The table lists the transverse speed of sound, elastic constant C44, elastic constant C13 and mean nearest-neighbour distance of 15 crystals of three elements, calculated with PBEsol in the unnamed code.

```
crystal             transverse speed of sound (km/s)  C44 (GPa)  C13 (GPa)  mean nearest-neighbour distance (Å)
InAgSe2 (P-4m2)                                1.566      20.15       48.7                                 2.60
Zr3RuN4 (I4/mmm)                               3.799      77.03      134.9                                 2.21
Zr2Hf2C (P4/mmm)                               2.557      65.79       97.6                                 2.45
Al3GaO6 (R-3)                                  5.188      86.07       77.1                                 1.87
Al3Ru4Mo (I4/mmm)                              3.652     110.57      164.7                                 2.59
AlIn2Sb3 (P-3m1)                               1.368      33.03       54.5                                 2.92
GePbC2 (P3m1)                                  3.228      72.56       52.8                                 2.07
Ti2GaN (R3m)                                   4.475     119.94       99.7                                 2.23
Y3Mg2Zn (P-3m1)                                2.439      21.46       20.4                                 3.15
HfNbSi2 (R-3m)                                 2.721     111.92      123.9                                 2.58
MgGeSe3 (R-3)                                  2.071      17.61       38.9                                 2.56
TaNbP2 (P4/mmm)                                3.080      44.15       65.4                                 2.51
Ti3SiC2 (P6_3/mmc)                             5.715     167.27      109.5                                 2.19
AuPd2Sn (P3m1)                                 1.101      27.03      137.9                                 2.72
GaPO4 (I-4)                                    2.506      19.66       21.2                                 1.59
```

In most cases, the mean nearest-neighbour distance is smaller where the transverse speed of sound is higher. Compare Al3Ru4Mo and GaPO4: transverse speed of sound 3.652 km/s against 2.506 km/s, mean nearest-neighbour distance 2.59 Å against 1.59 Å. Despite the higher transverse speed of sound, Al3Ru4Mo has the larger mean nearest-neighbour distance.